# Point defects in crystals that contain gallium: defect formation energy and maximum shift of a host atom

The table lists defect formation energy and maximum shift of a host atom for 11 point defects in crystals that contain gallium, calculated with PBEsol in Quantum ESPRESSO 7.5.

```
crystal,crystal structure,defect,defect formation energy (eV),max. shift of a host atom (Å)
AlGaIn4N6,P3m1,"Ga interstitial, cell of 37 atoms",3.4,1.258
GaBP2,P3m1,"B interstitial, cell of 37 atoms",2.8,0.872
GaIn2N3,P3m1,"Ga vacancy (site 2 of 2), cell of 35 atoms",7.0,0.639
Al2GaIn3As6,P3m1,"H interstitial, cell of 37 atoms",1.3,0.530
Ga2SbP,P3m1,"Ga vacancy (next to 1 P and 3 Sb), cell of 35 atoms",1.3,0.452
Ga5SbAs4,R3m,"Ga vacancy (site 3 of 5), cell of 29 atoms",1.4,0.417
AlGaPN,P3m1,"P-on-N antisite, cell of 36 atoms",0.1,0.341
AlGaInP3,Imm2,"P vacancy (next to 2 Al and 2 Ga), cell of 29 atoms",3.8,0.234
Ga2InCuO4,P-6m2,"In-on-Cu antisite, cell of 32 atoms",0.8,0.230
Ga3InN4,P3m1,"Ga vacancy (site 2 of 3), cell of 31 atoms",7.4,0.230
Al6GaSb2As5,R3m,"Cu interstitial, cell of 43 atoms",1.4,0.117
```

Maximum shift of a host atom and defect formation energy do not follow each other in any evident way here. The P vacancy in AlGaInP3 and the Ga vacancy in Ga3InN4 have nearly the same maximum shift of a host atom (0.234 Å and 0.230 Å) but clearly different defect formation energies (3.8 eV and 7.4 eV). The energies listed are those of neutral defects, where atoms are exchanged with the pure elements.